**Calculated Fermi velocity and density of states near the Fermi level of elemental crystals**

For 10 elemental crystals, the Fermi velocity and density of states near the Fermi level were determined by calculation. The method was LDA and the code was GPAW 26.7.0. All structures had been optimised with PBE before the present calculations.

| crystal | structure | mean Fermi velocity (×10⁵ m/s) | DOS within 0.2 eV of the Fermi level (states/eV per atom) |
|---|---|---|---|
| Zr | P6/mmm | 3.168 | 1.01 |
| Bi | hcp | 11.149 | 0.64 |
| Ag | hcp | 12.645 | 0.29 |
| Ni | fcc | 2.716 | 1.77 |
| Ag | fcc | 13.817 | 0.28 |
| Bi | P4/nmm | 12.976 | 0.60 |
| Pt | fcc | 4.152 | 1.87 |
| Ta | bcc | 5.854 | 1.38 |
| Ti | hcp | 2.634 | 1.14 |
| Ir | hcp | 5.218 | 1.22 |

The Fermi velocity is highest for Ag (fcc), at 13.817 ×10⁵ m/s, and lowest for Ti, at 2.634 ×10⁵ m/s. On the whole, the data show an inverse tendency, with a lower Fermi velocity mostly found alongside a higher density of states near the Fermi level. Pt and Ti run counter to this tendency. The density of states near the Fermi level of Pt (1.87 states/eV per atom) exceeds that of Ti (1.14 states/eV per atom), whereas the Fermi velocity of Pt (4.152 ×10⁵ m/s) is higher than that of Ti (2.634 ×10⁵ m/s).